### Table of band gaps: crystals that contain tellurium

This table holds calculated band gaps for 11 crystals that contain tellurium. The method was PBEsol+D3(BJ), and the program was the unnamed code. The mean atomic mass is not a calculated result but follows from the formula.

| crystal | structure | band gap (eV) | mean atomic mass (u) |
|---|---|---|---|
| TeO2 | P2_12_12_1 | 2.9 | 53 |
| Li2Te | antifluorite | 2.2 | 47 |
| Na2Te | antifluorite | 2.2 | 58 |
| TeO2 | Pbca | 2.0 | 53 |
| LiInTe2 | chalcopyrite | 1.6 | 94 |
| ZnTe | zinc blende | 1.4 | 96 |
| MoTe2 | P6_3/mmc | 0.4 | 117 |
| HgTe | P3_121 | 0.2 | 164 |
| Mo3Te6H | P1 | 0.0 | 105 |
| Mo3Te6H | Cm | 0.0 | 105 |
| PtTe | R-3m | 0.0 | 161 |

As a rule, though not in every case, the crystals with a larger band gap have a lower mean atomic mass. HgTe and Mo3Te6H (P1) go against this tendency. The band gap of HgTe is 0.2 eV and that of Mo3Te6H (P1) is 0.0 eV, but the mean atomic mass of HgTe, 164 u, is higher than that of Mo3Te6H (P1), 105 u. Split by whether they contain molybdenum, the crystals give mean band gaps of 0.1 eV for the 3 that do and 1.6 eV for the others. Measured band gaps are usually larger than those calculated with PBEsol+D3(BJ).